### Calculated band gaps for crystals of two elements

The table below lists the band gaps of 9 crystals of two elements, calculated with LDA in PySCF 2.15.1. Each crystal structure had first been relaxed with HSE06, and these calculations build on that. Keep in mind that the mean atomic mass comes straight from the formula, not from the calculations.

| crystal | structure | band gap (eV) | mean atomic mass (u) |
|---|---|---|---|
| In3Ru | P4_2/mnm | 0.2 | 111.4 |
| In3Os | P4_2/mnm | 0.5 | 133.7 |
| CaSe | CsCl type | 0.5 | 59.5 |
| WO3 | ReO3 type | 0.7 | 58.0 |
| SnO2 | rutile | 0.8 | 50.2 |
| SrSe | CsCl type | 1.0 | 83.3 |
| ZnTe | zinc blende | 1.1 | 96.5 |
| BAs | zinc blende | 1.2 | 42.9 |
| AlN | rock salt | 4.4 | 20.5 |

Looking at the band gap, In3Ru is at the low end of the table with 0.2 eV and AlN at the high end with 4.4 eV. The band gap mostly falls as the mean atomic mass rises. ZnTe does not fit this tendency. Its mean atomic mass is higher than that of WO3 (96.5 u against 58.0 u), yet its band gap is larger (1.1 eV against 0.7 eV).

The band gaps here come from LDA, which usually gives smaller values than experiment.